**Calculated Poisson's ratio, transverse speed of sound and formation energy for crystals of two elements**

The table below lists the Poisson's ratio, transverse speed of sound and formation energy of 10 crystals of two elements, all calculated with PBEsol in GPAW.

| crystal | Poisson's ratio | transverse speed of sound (km/s) | formation energy (eV/atom) |
|---|---|---|---|
| ScN (rock salt) | 0.1891 | 6.2 | −2.08 |
| SiO2 (C2/m) | 0.2434 | 6.1 | −2.68 |
| Li2S (P6_3/mmc) | 0.2503 | 3.9 | −1.17 |
| NbRh3 (Cu3Au type) | 0.2564 | 3.7 | −0.55 |
| VMo7 (P4/mmm) | 0.3016 | 3.5 | −0.06 |
| Si5Sn3 (P-43m) | 0.2467 | 3.2 | 0.13 |
| MnAl2 (fluorite) | 0.3374 | 2.9 | 0.15 |
| LiZn (Fd-3m) | 0.2439 | 2.6 | −0.18 |
| TiBr2 (fluorite) | 0.2972 | 2.3 | −0.97 |
| Cd3Ni (Cu3Au type) | 0.3580 | 1.8 | 0.06 |

On the whole, the Poisson's ratio goes up with the formation energy: where the formation energy is higher, the Poisson's ratio tends to be higher too. The tendency does not hold everywhere. Compare Si5Sn3 and TiBr2: the formation energy is 0.13 eV/atom for Si5Sn3 and −0.97 eV/atom for TiBr2, while the Poisson's ratio is 0.2467 for Si5Sn3 and 0.2972 for TiBr2, so the Poisson's ratio of Si5Sn3 is lower.